The following table holds calculated lattice parameter a and Young's modulus for 11 crystals with the Heusler structure that contain tin. The calculations used PBE and were run in VASP.

```
crystal  a (Å)  Young's modulus (GPa)
MnNi2Sn  6.059                 106.15
CoRu2Sn  6.195                 179.97
Ni2AuSn  6.203                  75.27
CuRh2Sn  6.218                 172.90
FeRu2Sn  6.220                 230.69
MnRh2Sn  6.293                 103.09
LiPd2Sn  6.352                  64.26
Li2MnSn  6.429                  57.92
Li2AgSn  6.529                  46.59
LiAg2Sn  6.684                  48.84
Li2LaSn  7.030                  72.85
```

No crystal here exceeds FeRu2Sn in Young's modulus, and none falls below Li2AgSn. On the whole, a larger lattice parameter a goes with a lower Young's modulus. FeRu2Sn and MnNi2Sn go against this tendency: FeRu2Sn has the larger lattice parameter a of the two (6.220 Å against 6.059 Å), yet its Young's modulus, 230.69 GPa, is higher than that of MnNi2Sn, 106.15 GPa. The 5 crystals that contain lithium have a mean Young's modulus of 58.09 GPa, the others one of 144.68 GPa. Although the lattice parameter a of CoRu2Sn (6.195 Å) is close to that of Ni2AuSn (6.203 Å), their Young's moduli differ clearly, at 179.97 GPa and 75.27 GPa.